The table below lists the band gap and electron affinity of 8 films with (100) faces. All values were calculated with PBE in GPAW. The crystal structures used in these calculations had previously been relaxed with PBEsol.

```
crystal         crystal structure    film  band gap (eV)  electron affinity (eV)
Si3GeC2(100)                 Imm2   8.0 Å          0.217                    4.86
AlGa2As2P(100)              I-4m2   5.9 Å          0.251                    4.87
Al3SbAs2(100)                Imm2  10.3 Å          0.664                    4.48
CaPbH4(100)                Pmn2_1   5.4 Å          0.885                    2.51
ZrSi3O8(100)                 Cmmm   9.1 Å          1.888                    5.00
LiCuBr2(100)               Pmn2_1   6.0 Å          2.384                    2.85
ZrO2(100)                P4_2/nmc   9.0 Å          3.035                    2.06
Na5Br2Cl3(100)               C2/m   9.1 Å          4.342                    2.07
```

A larger band gap is, for the most part, accompanied by a smaller electron affinity. A counterexample is provided by ZrSi3O8(100) and Si3GeC2(100). With a band gap of 1.888 eV, ZrSi3O8(100) exceeds the 0.217 eV of Si3GeC2(100) in this respect, yet its electron affinity is larger: 5.00 eV, as opposed to 4.86 eV for Si3GeC2(100). Among the crystals in the table, ZrSi3O8(100) has the largest electron affinity, at 5.00 eV, and ZrO2(100) has the smallest electron affinity, at 2.06 eV.